### Fermi velocity, net spin moment per atom and degree of spin polarisation near the Fermi level of crystals of space group P4mm

We look at 8 crystals of space group P4mm. The table gives their Fermi velocity, net spin moment per atom and degree of spin polarisation near the Fermi level. The values were calculated in SIESTA 5.4.2 with PBEsol.

```
crystal   mean Fermi velocity (×10⁵ m/s)  net moment per atom (μB)  degree of spin polarisation (%)
Co2NiPt                              2.2                     1.129                             75.5
CrInCuRu                             2.2                     0.826                             49.6
MnFe2Co                              2.3                     1.961                             53.1
AlFeCoNi                             2.4                     1.124                             58.0
MnFeCoPt                             3.2                     2.129                             48.9
MnFeNiPd                             3.5                     1.889                             54.6
MnAlCoNi                             3.6                     1.140                             32.4
Al2CoAg                              4.3                     0.172                             15.5
```

The net spin moment per atom ranges from 0.172 μB for Al2CoAg to 2.129 μB for MnFeCoPt. Sort the crystals by degree of spin polarisation near the Fermi level. The net spin moment per atom then rises and falls without a clear trend. On average, the net spin moment per atom is 1.780 μB for the crystals that contain manganese, of which there are 4. It is 0.813 μB for the rest. Compare CrInCuRu with MnFeCoPt. The degree of spin polarisation near the Fermi level is almost equal, 49.6 % and 48.9 %. But the net spin moment per atom is 0.826 μB for CrInCuRu and 2.129 μB for MnFeCoPt.